**Density, Drude plasma energy, volume per atom and phonon-limited resistivity at 300 K of selected crystals of the CsCl type**

The density, Drude plasma energy, volume per atom and phonon-limited resistivity at 300 K of 11 crystals of the CsCl type were determined by r2SCAN calculations in the unnamed plane-wave code and are presented below.

| crystal | density (g/cm³) | Drude plasma energy (eV) | volume per atom (Å³) | resistivity from phonons at 300 K (μΩ cm) |
|---|---|---|---|---|
| ReW | 20.0 | 8.8 | 15.35 | 19.0 |
| TaW | 18.0 | 8.1 | 16.79 | 6.8 |
| OsSi | 14.3 | 6.2 | 12.65 | 4.5 |
| VRe | 14.3 | 5.4 | 13.78 | 10.6 |
| TaMo | 13.8 | 8.0 | 16.62 | 4.7 |
| TiOs | 13.5 | 4.2 | 14.62 | 4.3 |
| VW | 13.5 | 7.8 | 14.42 | 7.9 |
| MgAu | 10.5 | 9.0 | 17.49 | 5.8 |
| VMo | 8.5 | 7.9 | 14.28 | 5.8 |
| LaMg | 4.3 | 3.6 | 31.42 | 60.5 |
| NaSr | 2.0 | 4.7 | 46.82 | 5.2 |

A comparison of the phonon-limited resistivity at 300 K with the volume per atom yields no discernible pattern across this set. Among the crystals considered, LaMg has the highest phonon-limited resistivity at 300 K (60.5 μΩ cm), while TiOs has the lowest (4.3 μΩ cm).